This table gives the surface energy and band gap of 7 films that contain iodine. The values are results of calculations with PBEsol in VASP.

```
crystal       crystal structure    film  surface energy (J/m²)  band gap (eV)
AgIO4(001)               I4_1/a  11.7 Å                   0.20           0.00
FeBiI(100)               Pmn2_1   7.5 Å                   0.53           0.00
Cs2GeI6(111)              Fm-3m  19.6 Å                   0.07           0.00
KNaI2(11-20)               R-3m   4.7 Å                   0.16           3.68
BaI2(001)                  Pnma  15.9 Å                   0.25           3.73
BaIF(100)                P4/nmm  13.8 Å                   0.36           3.76
Li3ICl2(110)             I4/mmm  11.0 Å                   0.04           4.79
```

The surface energy reaches its maximum for FeBiI(100) and its minimum for Li3ICl2(110). The two values are 0.53 J/m² and 0.04 J/m². Here the surface energy does not follow the band gap in any clear way.